Crystals that contain indium: density and estimated Vickers hardness

This table contains 9 crystals that contain indium and their density and estimated Vickers hardness, each calculated with MACE-MPA-0 in MACE.

| crystal | density (g/cm³) | estimated Vickers hardness (GPa) |
|---|---|---|
| Ga3InB2P6 (C2) | 4.1 | 6.3 |
| Al2Ga2InAs4P (Cm) | 4.4 | 4.9 |
| In4AsP3 (P-43m) | 4.8 | 4.0 |
| GaIn3SbP3 (R3m) | 4.8 | 3.9 |
| Al2GaIn3As6 (P-4m2) | 4.8 | 3.9 |
| Ga2In4As3P3 (P1) | 4.9 | 4.2 |
| In4SbP3 (I-42m) | 4.9 | 3.6 |
| Ga3InSbAs2P (Pmm2) | 5.0 | 4.3 |
| AlIn3N4 (P-43m) | 6.1 | 8.8 |

Within this set, the estimated Vickers hardness does not follow the density in any clear way. The highest density in the table belongs to AlIn3N4, at 6.1 g/cm³. The lowest density belongs to Ga3InB2P6, at 4.1 g/cm³.